Crystals that contain germanium: effective electron mass and mean nearest-neighbour distance

The table lists the effective electron mass and mean nearest-neighbour distance of 9 crystals that contain germanium, calculated with PBEsol in VASP 6.6.1. No calculation is needed for the mean atomic mass, which the formula fixes.

| crystal | electron mass (mₑ) | mean atomic mass (u) | mean nearest-neighbour distance (Å) |
|---|---|---|---|
| Rb2Ge2Br3Cl3 (P-4m2) | 0.1 | 66 | 2.852 |
| SiGe3As4O2 (P1) | 0.3 | 58 | 2.023 |
| SiGe2Sn3N8 (C2/m) | 0.2 | 46 | 1.986 |
| ZrGe2SnO6 (I4mm) | 0.6 | 45 | 2.055 |
| LaYGe2O7 (C2) | 0.5 | 44 | 1.853 |
| Ge3N4 (P6_3/m) | 0.2 | 39 | 1.836 |
| MgZnGe2O4 (Pm) | 0.4 | 37 | 1.910 |
| Si3GeSn2N8 (Cc) | 0.4 | 36 | 1.785 |
| ZrSiGe2O6 (Pmm2) | 0.4 | 36 | 1.862 |

Looking across the table, mean atomic mass and mean nearest-neighbour distance mostly move together, a higher mean atomic mass usually meaning a larger mean nearest-neighbour distance. LaYGe2O7 runs against this trend: its mean atomic mass is higher than that of MgZnGe2O4 (44 u against 37 u), yet its mean nearest-neighbour distance, at 1.853 Å, is smaller than the 1.910 Å of MgZnGe2O4. Of all entries, Rb2Ge2Br3Cl3 has the largest mean nearest-neighbour distance, at 2.852 Å, and Si3GeSn2N8 the smallest, at 1.785 Å.